### Minimum direct gap and effective hole mass of crystals of four elements

For 13 crystals of four elements, the minimum direct gap and effective hole mass were calculated with LDA. The calculations were run in CP2K 2026.2, and the results are collected in the table below. The structures were not relaxed at the level used here. They were relaxed beforehand with r2SCAN+D3(BJ).

```
crystal       structure  minimum direct gap (eV)  hole mass (mₑ)
Mo4TeSe4S3           Cm                     1.08           0.996
ZrSnSe2S2          P3m1                     1.19           0.296
Al4B4AsN7          Pmm2                     1.36           0.407
AlB4As2N3            Cm                     1.36           0.470
Ga2InTeSe2           Cm                     0.31           0.142
AlGa2BN4           Pmm2                     2.47           1.440
Al4B4PN7           Pmm2                     1.58           1.074
BiSbTe2Se            Cm                     0.40           0.276
GaB4As2N3            Cm                     1.39           0.487
SeC2S2N2           Pnma                     2.14           2.351
Ga5In3Se6S2        P3m1                     0.54           0.207
Ga3In3Te4Se2         Cm                     0.45           0.323
Al2Ga6TeSe7        P3m1                     0.48           0.265
```

Where the minimum direct gap is larger, the effective hole mass is mostly larger too. The tendency does not hold for Al4B4AsN7 and Mo4TeSe4S3. Of the two, Al4B4AsN7 has the larger minimum direct gap, at 1.36 eV compared with 1.08 eV. Its effective hole mass, however, is smaller: 0.407 mₑ compared with 0.996 mₑ. The tendency is broken once more by Ga5In3Se6S2 in comparison with BiSbTe2Se. Of the two, Ga5In3Se6S2 shows the larger minimum direct gap, 0.54 eV as opposed to 0.40 eV. Its effective hole mass of 0.207 mₑ is smaller than that of BiSbTe2Se, which is 0.276 mₑ. Among the 6 entries that contain nitrogen, the mean minimum direct gap is 1.72 eV. Among the other entries, it is 0.64 eV.